Calculated substitution energy and distance to the site's neighbours of point defects in crystals that contain oxygen

Each of the 13 point defects in crystals that contain oxygen below was calculated with PET-MAD-S 1.6 in UPET 0.3.1, and the table gives the resulting substitution energy and distance to the site's neighbours.

```
crystal    crystal structure                                                                defect  substitution energy (eV)  mean distance to neighbours (Å)
Ag5Pb2O6               P-31m                                            Na-doped, cell of 26 atoms                      -2.3                             2.27
GePbO4                  Cmmm                                            Sb-doped, cell of 24 atoms                      -2.2                             2.01
RuBiO3                   R3c                                            Pb-doped, cell of 30 atoms                      -0.2                             2.55
Ba2LiOsO6              Fm-3m                                            Sb-doped, cell of 40 atoms                      -0.5                             2.00
GeO2                P4_2/mnm                                            Al-doped, cell of 24 atoms                      -2.0                             1.89
BaSrIn2O5                 Cc                                             Y-doped, cell of 36 atoms                      -1.1                             2.54
SiGeO4               P-42_1m                                            Sb-doped, cell of 24 atoms                       2.7                             1.96
ReO3                  P6_322  Nb-doped, +1.5% biaxial strain in the (0001) plane, cell of 24 atoms                      -3.4                             1.97
WGeO5                   Pmma                                            Ta-doped, cell of 28 atoms                      -2.0                             2.04
MgZnO2                  P3m1                                            Cd-doped, cell of 32 atoms                       3.6                             2.15
ScVO4               I4_1/amd                                             W-doped, cell of 36 atoms                       1.5                             1.77
RhO2                P4_2/mnm                                            Sb-doped, cell of 24 atoms                      -2.0                             1.97
SrTiO3      cubic perovskite                                            Ag-doped, cell of 40 atoms                       7.2                             2.80
```

In this table the substitution energy and the distance to the site's neighbours show no clear relation. No crystal here has a distance to the site's neighbours above that of Ag-doped SrTiO3, which is 2.80 Å, and none has one below that of W-doped ScVO4, which is 1.77 Å. For these energies, the defects are taken as neutral and the atoms are exchanged with the pure elements.